**Calculated transverse speed of sound, Poisson's ratio, density and bulk modulus of crystals with the fcc structure**

Calculated with PET-OMat-S in UPET, the transverse speed of sound, Poisson's ratio, density and bulk modulus of 8 crystals with the fcc structure are collected in the table below.

| crystal | transverse speed of sound (km/s) | Poisson's ratio | density (g/cm³) | bulk modulus (GPa) |
|---|---|---|---|---|
| Pt | 1.491 | 0.41 | 20.73 | 250.5 |
| Re | 2.785 | 0.29 | 20.47 | 333.9 |
| Ni | 3.207 | 0.30 | 9.05 | 206.7 |
| Co | 3.287 | 0.26 | 9.00 | 168.7 |
| Cu | 2.337 | 0.35 | 8.96 | 145.2 |
| Ac | 0.856 | 0.37 | 8.30 | 21.1 |
| Mn | 2.720 | 0.18 | 8.16 | 75.3 |
| Ti | 2.731 | 0.32 | 4.61 | 85.4 |

Crystals with a higher Poisson's ratio mostly have a lower transverse speed of sound. With a Poisson's ratio of 0.30, Ni exceeds Mn (0.18) in this respect, yet the transverse speed of sound of Ni, 3.207 km/s, is higher than that of Mn, 2.720 km/s. The highest transverse speed of sound in the table belongs to Co (3.287 km/s), the lowest to Ac (0.856 km/s).